On the outward shift of the neighbours and maximum shift of a host atom of aluminium vacancies in crystals that contain nitrogen

Calculations with PET-MAD-S 1.6 in UPET gave the outward shift of the neighbours and maximum shift of a host atom of 6 aluminium vacancies in crystals that contain nitrogen, which are collected in the table below.

```
crystal      crystal structure                                                                 defect  mean outward shift of neighbours (Å)  max. shift of a host atom (Å)
Ti3AlN4                   P3m1                                           Al vacancy, cell of 31 atoms                                  0.34                           0.88
AlGa3As2N2                Cmm2                                           Al vacancy, cell of 31 atoms                                  0.35                           0.46
Al3In3As2N4               P3m1                             Al vacancy (site 3 of 3), cell of 35 atoms                                 -0.29                           0.34
Al4SbPN2                    Pm                             Al vacancy (site 1 of 4), cell of 31 atoms                                  0.28                           0.34
YSc2AlN4                  P2/m                                           Al vacancy, cell of 31 atoms                                  0.23                           0.25
ScAlN2                    C2/m  Al vacancy, +1% biaxial strain in the (11-20) plane, cell of 35 atoms                                  0.16                           0.17
```

Of the crystals in the table, the Al vacancy in AlGa3As2N2 had the largest outward shift of the neighbours, at 0.35 Å, and the Al vacancy in Al3In3As2N4 the smallest, at -0.29 Å. Crystals with a larger outward shift of the neighbours tended to have a larger maximum shift of a host atom as well. This tendency did not hold for the Al vacancy in YSc2AlN4 and the Al vacancy in Al3In3As2N4. Although the Al vacancy in YSc2AlN4 had the larger outward shift of the neighbours (0.23 Å against -0.29 Å), its maximum shift of a host atom of 0.25 Å was smaller than the 0.34 Å of the Al vacancy in Al3In3As2N4.